# Results for crystals that contain phosphorus: volume per atom, estimated Vickers hardness and Debye temperature

Listed below are 8 crystals that contain phosphorus with their volume per atom, estimated Vickers hardness and Debye temperature. All values were computed with GFN1-xTB using tblite.

```
crystal,structure,volume per atom (Å³),estimated Vickers hardness (GPa),elastic Debye temperature (K)
B5SbAsP3,R3m,13.06,18.02,729
Al5InP6,Cm,22.29,5.03,414
Al2InAsP2,Imm2,23.12,4.24,323
Al5BP6,Cm,19.76,5.80,500
Al4GaIn3As2P6,Cm,23.17,4.13,312
AlGa3In2AsP5,Cm,23.29,5.01,330
Al5InP6,C222,22.29,5.10,417
AlGa3In2P6,P3m1,23.24,5.12,345
```

Crystals with a higher estimated Vickers hardness tend to have a higher Debye temperature as well. AlGa3In2P6 and Al5InP6 (Cm) depart from this. AlGa3In2P6 has the higher estimated Vickers hardness (5.12 GPa against 5.03 GPa), yet its Debye temperature is lower (345 K against 414 K). At the two ends of the range in estimated Vickers hardness stand B5SbAsP3, with 18.02 GPa, and Al4GaIn3As2P6, with 4.13 GPa.